**Calculated minimum direct gaps of crystals that contain germanium**

The table holds calculated minimum direct gaps of 10 crystals that contain germanium. Method: G0W0@PBE. Program: ABINIT. The structures used here come from a relaxation with PBE. That step came first. The mean atomic mass follows directly from the formula. It was not calculated.

| crystal | minimum direct gap (eV) | mean atomic mass (u) |
|---|---|---|
| SiGeO4 (F-43m) | 7.1 | 27.45 |
| TiGeO3 (P4mm) | 4.3 | 33.70 |
| TiGeO3 (Amm2) | 4.2 | 33.70 |
| CsGeCl3 (R3m) | 3.8 | 62.38 |
| Ge2Se3S (C2) | 2.8 | 69.04 |
| GeO2 (rutile) | 2.7 | 34.88 |
| CsGeI2Br (Pmmm) | 2.7 | 107.85 |
| ZrGeO4 (Cmmm) | 2.6 | 37.98 |
| Si3Ge (P-4m2) | 1.2 | 39.22 |
| CsGeI3 (cubic perovskite) | 1.1 | 117.25 |

A larger minimum direct gap mostly goes with a lower mean atomic mass. Ge2Se3S and ZrGeO4 break the trend. The minimum direct gap is larger for Ge2Se3S (2.8 eV) than for ZrGeO4 (2.6 eV). The mean atomic mass is higher for Ge2Se3S (69.04 u) than for ZrGeO4 (37.98 u).

CsGeCl3 and GeO2 form a further exception. CsGeCl3 has the larger minimum direct gap (3.8 eV, with 2.7 eV for GeO2). Its mean atomic mass is nevertheless higher (62.38 u, with 34.88 u for GeO2). The minimum direct gap is largest for SiGeO4 (7.1 eV) and smallest for CsGeI3 (1.1 eV).